Summary of elastic constant C12, effective electron mass, Poisson's ratio and effective hole mass for crystals of three elements

The table below lists the elastic constant C12, effective electron mass, Poisson's ratio and effective hole mass of 8 crystals of three elements, as calculated with r2SCAN+D3(BJ)-ATM in the unnamed code.

```
crystal          C12 (GPa)  electron mass (mₑ)  Poisson's ratio  hole mass (mₑ)
In4SbP3 (P-43m)       49.0               0.044           0.2911            0.10
Al2SbAs (P3m1)        39.4               0.142           0.2585            0.27
Al3Sb2As (P3m1)       41.0               0.214           0.2641            0.28
Al3AsP2 (P3m1)        54.9               0.322           0.2620            0.34
SnSeS (P3m1)          32.4               0.382           0.2396            0.70
LiAuO (I4/mmm)        89.8               0.390           0.3538            1.73
MoTeSe (R3m)          37.5               0.608           0.2177            1.10
ScAlO3 (R3c)         185.2               3.165           0.2631            1.11
```

The highest Poisson's ratio in the table belongs to LiAuO (0.3538). The lowest belongs to MoTeSe (0.2177). As a rule, though not without exceptions, the crystals with the higher elastic constant C12 are also those with the higher Poisson's ratio.

The tendency is not followed by Al3AsP2 and Al3Sb2As. Here Al3AsP2 has the higher elastic constant C12, 54.9 GPa compared with 41.0 GPa, while its Poisson's ratio of 0.2620 is lower than the value of 0.2641 for Al3Sb2As. The comparison of ScAlO3 with In4SbP3 also runs counter to the tendency, since ScAlO3 has a higher elastic constant C12 than In4SbP3, 185.2 GPa against 49.0 GPa, but its Poisson's ratio of 0.2631 is lower than the 0.2911 found for In4SbP3.